### Results for crystals that contain indium: Poisson's ratio, bulk modulus and maximum zone-centre phonon frequency without LO shift

Computed values of the Poisson's ratio, bulk modulus and maximum zone-centre phonon frequency without LO shift are given for 10 crystals that contain indium. We used PET-OMat-S within UPET 0.3.1.

| crystal | structure | Poisson's ratio | bulk modulus (GPa) | max. phonon at Γ, no LO shift (cm⁻¹) |
|---|---|---|---|---|
| In2CuSn | P4/mmm | 0.42 | 50.4 | 109 |
| InS | rock salt | 0.35 | 52.7 | 113 |
| In4AuSb5 | Cm | 0.40 | 39.1 | 159 |
| InRu | CsCl type | 0.31 | 154.5 | 189 |
| AlIn3Bi2As2 | Cm | 0.28 | 39.9 | 307 |
| AlGa3In2P6 | Cm | 0.26 | 70.1 | 418 |
| AlGaInP3 | Pmm2 | 0.26 | 71.9 | 439 |
| Sc3Al2InN6 | C2 | 0.24 | 200.9 | 649 |
| Sc2AlInN4 | R-3m | 0.27 | 195.1 | 652 |
| Al5In2N7 | I-4m2 | 0.27 | 167.6 | 766 |

The Poisson's ratio reaches its maximum of 0.42 for In2CuSn. Its minimum, 0.24, belongs to Sc3Al2InN6. We observe an inverse trend between the Poisson's ratio and the maximum zone-centre phonon frequency without LO shift. Exceptions may occur.

Compare Sc2AlInN4 with AlGa3In2P6. The Poisson's ratio is higher for Sc2AlInN4 (0.27 against 0.26). The maximum zone-centre phonon frequency without LO shift is higher for Sc2AlInN4 (652 cm⁻¹ against 418 cm⁻¹). The mean Poisson's ratio is 0.26 over the 6 crystals that contain aluminium. It is 0.37 over the remaining crystals.